The c-axis Drude plasma energy, c-axis phonon-limited resistivity at 300 K, volume per atom and basal-plane product of resistivity and mean free path of 6 crystals that contain ruthenium are given in the table. All of them were obtained from calculations with r2SCAN in the unnamed code.

| crystal | structure | c-axis Drude plasma energy (eV) | c-axis phonon-limited resistivity at 300 K (μΩ cm) | volume per atom (Å³) | basal-plane product of resistivity and mean free path (×10⁻¹⁶ Ω m²) |
|---|---|---|---|---|---|
| IrRu | WC type | 8.15 | 8 | 13.851 | 5.10 |
| NiRu5 | P-6m2 | 6.15 | 14 | 13.094 | 4.98 |
| PtRu5 | P-6m2 | 5.88 | 16 | 13.816 | 4.81 |
| PtRu2 | CdI2 type | 6.19 | 16 | 14.149 | 3.89 |
| PdRu | P4/nmm | 5.24 | 18 | 14.228 | 4.19 |
| NiRuSi2 | P4mm | 3.62 | 39 | 12.228 | 22.76 |

There is a tendency for a larger basal-plane product of resistivity and mean free path to go with a smaller volume per atom. It is a tendency, not a strict rule. Compare IrRu with NiRu5: the basal-plane product of resistivity and mean free path is 5.10 ×10⁻¹⁶ Ω m² for IrRu and 4.98 ×10⁻¹⁶ Ω m² for NiRu5, so IrRu has the larger basal-plane product of resistivity and mean free path. Even so, its volume per atom of 13.851 Å³ is larger than the 13.094 Å³ of NiRu5. PdRu has the largest volume per atom in the table, at 14.228 Å³. The smallest volume per atom belongs to NiRuSi2, at 12.228 Å³.